Here are 7 crystals of three elements, each with its shear modulus, elastic constant C11 and minimum optical phonon frequency. The numbers come from calculations with PET-OMAD-S, run in UPET 0.3.1.

\begin{tabular}{lrrrr}
\hline
crystal & structure & shear modulus (GPa) & C11 (GPa) & min. optical phonon at Γ (cm⁻¹) \\
\hline
YGa5N6 & P-3m1 & 110.6 & 388.86 & 67.29 \\
Ti4MoN5 & R-3m & 136.8 & 460.52 & 115.07 \\
Ta3SiB2 & P-3m1 & 63.3 & 296.17 & 82.57 \\
GaAlN2 & P4/mmm & 171.1 & 509.53 & 231.53 \\
LaY4Mg5 & P4/mmm & 18.1 & 46.99 & 51.11 \\
GaAl3As4 & R3m & 36.3 & 122.89 & 50.44 \\
Y3Si2Cl & P-3m1 & 34.6 & 95.71 & 90.92 \\
\hline
\end{tabular}

There is a clear tendency here. The minimum optical phonon frequency is usually higher when the shear modulus is higher. YGa5N6 and Y3Si2Cl break the pattern. The shear modulus of YGa5N6, 110.6 GPa, is higher than the 34.6 GPa of Y3Si2Cl. Even so, its minimum optical phonon frequency is lower: 67.29 cm⁻¹ against 90.92 cm⁻¹. The minimum optical phonon frequency spans a range from 50.44 cm⁻¹ for GaAl3As4 to 231.53 cm⁻¹ for GaAlN2. The 3 crystals that contain nitrogen have a mean minimum optical phonon frequency of 137.96 cm⁻¹. The others average 68.76 cm⁻¹.